### Calculated minimum direct gaps of crystals that contain aluminium

For 17 crystals that contain aluminium, the table gives minimum direct gaps as calculated with PBEsol in Elk 10.4.9. Relaxation of the structures was done separately, with r2SCAN. The formula alone fixes the mean atomic mass, so it is not a result of the calculations.

```
crystal	minimum direct gap (eV)	mean atomic mass (u)
Al3InSbP3 (Pmm2)	0.9	51
AlN (wurtzite)	4.2	20
YScAlN3 (P3m1)	1.4	34
LaAlPbO4 (I4mm)	2.3	62
AlBAsN (P3m1)	0.4	32
La2AlInO6 (R-3)	4.2	52
AlIn3N4 (Cm)	0.4	53
AlInO3 (R3c)	2.4	38
YSc2AlN4 (Pmmm)	0.3	33
CaAl2C2 (P-3m1)	1.8	24
Al3SbAsP (P3m1)	0.6	51
Y3AlN4 (Cm)	1.8	44
AlInBN3 (P3m1)	1.1	32
SrLaAlO4 (I4mm)	3.2	45
Al2O3 (R3m)	4.2	20
SrAl2C2 (P-3m1)	1.3	33
ScAlN2 (P3m1)	3.1	25
```

Across this table, minimum direct gap and mean atomic mass are not clearly related. The mean atomic mass hardly differs between La2AlInO6 (52 u) and Al3SbAsP (51 u), while the minimum direct gap does (4.2 eV against 0.6 eV). Averaged over the 5 crystals that contain oxygen, the minimum direct gap is 3.3 eV, against 1.4 eV for the others.